## Table of minimum direct gap, elastic constant C13 and elastic constant C33 for crystals that contain thallium

This exercise uses calculated data for 11 crystals that contain thallium. The table gives minimum direct gap, elastic constant C13 and elastic constant C33, obtained with PBEsol in VASP 6.6.1. The calculations describe the crystals, but not whether they can be made. Some of these crystals have never existed outside of calculations.

| crystal | structure | minimum direct gap (eV) | C13 (GPa) | C33 (GPa) |
|---|---|---|---|---|
| CsTiTlCl6 | P3m1 | 2.175 | 3 | 12 |
| CsTiTlBr6 | P3m1 | 1.490 | 2 | 13 |
| CsTlICl | P4mm | 2.459 | 4 | 18 |
| Tl3SbTe3 | R3m | 0.171 | 23 | 26 |
| Tl2BrCl | R-3m | 1.939 | 20 | 26 |
| KTlBr2 | P-3m1 | 3.059 | 14 | 31 |
| Tl3IBr2 | P-6m2 | 1.607 | 19 | 36 |
| TlCuO | P4_322 | 0.440 | 44 | 40 |
| LuTlTe2 | R-3m | 1.253 | 27 | 63 |
| InTlS2 | I4/mcm | 0.651 | 18 | 98 |
| AlGaTlP3 | P3m1 | 0.508 | 40 | 149 |

- Next we compare the elastic constant C13 with the elastic constant C33. Crystals with a higher elastic constant C13 mostly have a higher elastic constant C33 as well.
- An exception to the trend: Tl3SbTe3 has a higher elastic constant C13 than InTlS2 (23 GPa against 18 GPa), but a lower elastic constant C33 (26 GPa against 98 GPa).
- The elastic constant C13 ranges from 2 GPa for CsTiTlBr6 to 44 GPa for TlCuO. So TlCuO has the highest value, and CsTiTlBr6 has the lowest.
- Of the crystals in the table, 3 contain caesium. Their average elastic constant C13 is 3 GPa. For the remaining crystals the average is 26 GPa.